Below are 6 crystals of space group P-43m that contain phosphorus. We calculated their lattice parameter a and minimum optical phonon frequency with MACE-MPA-0+D3(BJ), using MACE. No calculation is needed for the mean atomic mass. The formula gives it.

| crystal | a (Å) | min. optical phonon at Γ (cm⁻¹) | mean atomic mass (u) |
|---|---|---|---|
| Al4SbP3 | 5.6018 | 97.06 | 40.33 |
| GaIn3P4 | 5.8067 | 65.56 | 67.26 |
| NaCaIn3P4 | 6.1747 | 51.88 | 59.05 |
| NaSrIn3P4 | 6.2708 | 49.54 | 64.33 |
| In4Sb3P | 6.3696 | 38.73 | 106.94 |
| BaNaIn3P4 | 6.3837 | 49.58 | 69.85 |

In4Sb3P has the lowest minimum optical phonon frequency of all entries. Al4SbP3 has the highest minimum optical phonon frequency. Crystals with a larger lattice parameter a tend to have a lower minimum optical phonon frequency. The trend is not strict. For BaNaIn3P4 the lattice parameter a is 6.3837 Å, for NaSrIn3P4 it is 6.2708 Å. So BaNaIn3P4 has the larger lattice parameter a. But the minimum optical phonon frequency of BaNaIn3P4 (49.58 cm⁻¹) is higher than that of NaSrIn3P4 (49.54 cm⁻¹).